We calculate the minimum direct gaps of 12 crystals of three elements with HSE03, running the unnamed code, and collect the results in this table. The crystal structures come from an earlier relaxation with PBE. The mean atomic mass does not come from the calculations. It follows directly from the formula.

```
crystal                    mean atomic mass (u)  minimum direct gap (eV)
Pb3TeS2 (P-3m1)                           135.6                      0.9
ZrCoBi (half-Heusler)                     119.7                      2.2
Ge3TeS2 (P-3m1)                            68.3                      0.4
ZrCoP (half-Heusler)                       60.4                      2.6
BaZrO3 (cubic perovskite)                  55.3                      4.7
GaInN2 (Pna2_1)                            53.1                      1.4
AlInP2 (P3m1)                              50.9                      2.1
MgZn3O4 (R-3m)                             35.6                      3.0
KGaF4 (I-4m2)                              30.8                      7.2
ZrSiO4 (F-43m)                             30.6                      6.1
GaPO4 (P3_121)                             27.4                      6.2
AlB2N3 (R3)                                15.1                      6.3
```

The minimum direct gap ranges from 0.4 eV for Ge3TeS2 to 7.2 eV for KGaF4. In most cases, a crystal whose mean atomic mass is higher has a smaller minimum direct gap. ZrCoBi and GaInN2 run against this tendency: ZrCoBi has the higher mean atomic mass (119.7 u against 53.1 u), yet its minimum direct gap is larger (2.2 eV against 1.4 eV). One more exception comes from ZrCoP and AlInP2. Although ZrCoP has the higher mean atomic mass, 60.4 u compared with 50.9 u, its minimum direct gap of 2.6 eV is larger than the 2.1 eV of AlInP2. The mean minimum direct gap is 5.0 eV among the 4 crystals that contain oxygen and 2.9 eV among the others.